Using SIESTA at the WC level, we calculated the volume per atom and density of 13 crystals that contain tin. The values are listed below. The mean atomic mass is not a result of the calculations. It follows directly from the chemical formula.

```
crystal        structure  volume per atom (Å³)  density (g/cm³)  mean atomic mass (u)
HfZn2SnO6             R3                 11.49             7.57                 52.40
Si3SnO8             C2/m                  8.95             5.11                 27.58
Li13Sn5            P-3m1                 17.82             3.54                 37.99
LaSn3         Cu3Au type                 26.97             7.62                123.76
TiPtSn2Se8          C2/m                 25.11             6.13                 92.68
ZnAg2SnS4            I-4                 22.74             4.82                 66.01
WSiSn2O8             R3m                 27.26             2.93                 48.11
Si3Sn              P-4m2                 23.62             3.57                 50.74
CuPdSn2             Pnnm                 19.34             8.74                101.85
MgNi2Sn          Heusler                 14.35             7.53                 65.10
SiGe2SnO8            P-1                  9.89             5.88                 35.00
NiCuSn              P3m1                 16.21             8.23                 80.32
Mg2Sn       antifluorite                 25.81             3.59                 55.77
```

CuPdSn2 has the highest density in the table, at 8.74 g/cm³, whereas the lowest density belongs to WSiSn2O8, at 2.93 g/cm³. If the crystals are compared in pairs, the one with the higher mean atomic mass usually also has the higher density.

ZnAg2SnS4 and HfZn2SnO6 go against this tendency. The mean atomic mass is higher for ZnAg2SnS4 (66.01 u) than for HfZn2SnO6 (52.40 u), whereas the density of ZnAg2SnS4, 4.82 g/cm³, is lower than that of HfZn2SnO6, 7.57 g/cm³. The heavier atoms of ZnAg2SnS4 would on their own raise its density, but they take up more room than those of HfZn2SnO6, at 22.74 Å³ per atom compared with 11.49 Å³. As density is mean atomic mass over volume per atom, the larger volume decides the outcome. The 4 crystals that contain silicon have a mean density of 4.37 g/cm³, compared with 6.42 g/cm³ for the others. With a mean atomic mass of 66.01 u, ZnAg2SnS4 is very close to MgNi2Sn (65.10 u), but the density differs markedly between the two (4.82 g/cm³ against 7.53 g/cm³).

These results do not show whether each crystal can be made, and a number of them are purely hypothetical.